VASP calculations at the PBE+U level were carried out for 13 crystals of space group P321 that contain fluorine, and the resulting band gap on the k-point mesh, formation energy and lattice parameter c are tabulated below. A gap below 0.1 eV counts as zero.

```json
[
  {"crystal": "Cr2Ag6GeF18", "gap on the k-point mesh (eV)": 0.00, "formation energy (eV/atom)": -2.134, "c (Å)": 5.24},
  {"crystal": "VNiAgF6", "gap on the k-point mesh (eV)": 1.95, "formation energy (eV/atom)": -2.405, "c (Å)": 4.71},
  {"crystal": "LiFeCoF6", "gap on the k-point mesh (eV)": 2.59, "formation energy (eV/atom)": -2.691, "c (Å)": 4.64},
  {"crystal": "NaInNiF6", "gap on the k-point mesh (eV)": 4.31, "formation energy (eV/atom)": -2.711, "c (Å)": 4.79},
  {"crystal": "NaCdFeF6", "gap on the k-point mesh (eV)": 3.81, "formation energy (eV/atom)": -2.718, "c (Å)": 5.11},
  {"crystal": "MgCrAgF6", "gap on the k-point mesh (eV)": 1.99, "formation energy (eV/atom)": -2.830, "c (Å)": 4.68},
  {"crystal": "NaMn2F6", "gap on the k-point mesh (eV)": 0.30, "formation energy (eV/atom)": -2.896, "c (Å)": 4.80},
  {"crystal": "LiMnInF6", "gap on the k-point mesh (eV)": 2.93, "formation energy (eV/atom)": -2.963, "c (Å)": 4.85},
  {"crystal": "Li6VMn2F18", "gap on the k-point mesh (eV)": 1.70, "formation energy (eV/atom)": -2.977, "c (Å)": 4.67},
  {"crystal": "LiMnGaF6", "gap on the k-point mesh (eV)": 3.73, "formation energy (eV/atom)": -3.039, "c (Å)": 4.81},
  {"crystal": "Na6TiCr2F18", "gap on the k-point mesh (eV)": 1.90, "formation energy (eV/atom)": -3.123, "c (Å)": 5.17},
  {"crystal": "NaTiFeF6", "gap on the k-point mesh (eV)": 0.29, "formation energy (eV/atom)": -3.137, "c (Å)": 4.75},
  {"crystal": "LiMnAlF6", "gap on the k-point mesh (eV)": 4.84, "formation energy (eV/atom)": -3.454, "c (Å)": 4.77}
]
```

Within this set of crystals, the lattice parameter c shows no evident dependence on the band gap on the k-point mesh. Of all entries, the lattice parameter c is largest for Cr2Ag6GeF18 (5.24 Å) and smallest for LiFeCoF6 (4.64 Å). When one element is replaced by its heavier group homologues, as in LiMnAlF6 4.77 Å, LiMnGaF6 4.81 Å, LiMnInF6 4.85 Å, the lattice parameter c is found to increase at each step. The 3 crystals that contain chromium have a mean lattice parameter c of 5.03 Å, the others one of 4.79 Å.